Table of minimum optical phonon frequency and birefringence for crystals of space group P6_3

Here we give the minimum optical phonon frequency and birefringence of 6 crystals of space group P6_3. The values come from PBEsol calculations in VASP 6.6.1. The mean atomic mass needs no calculation. The formula fixes it.

| crystal | min. optical phonon at Γ (cm⁻¹) | birefringence, extraordinary less ordinary index | mean atomic mass (u) |
|---|---|---|---|
| KGaSnO4 | -94.24 | -0.034 | 41.6 |
| KGaGeO4 | -71.90 | -0.016 | 35.1 |
| KGaSiO4 | -27.67 | -0.016 | 28.7 |
| KAlSiO4 | 56.75 | -0.004 | 22.6 |
| LaH3O3 | 110.10 | 0.064 | 27.1 |
| LuH3O3 | 111.23 | 0.065 | 32.3 |

The minimum optical phonon frequency and the birefringence tend to rise together. A higher minimum optical phonon frequency usually comes with a higher birefringence. In the series KGaSiO4 -27.67 cm⁻¹, KGaGeO4 -71.90 cm⁻¹, KGaSnO4 -94.24 cm⁻¹, one element moves down its group. The minimum optical phonon frequency falls at each step. Look for negative numbers in the frequency column. Each one is an imaginary frequency. A structure with such a frequency is not stable in this form.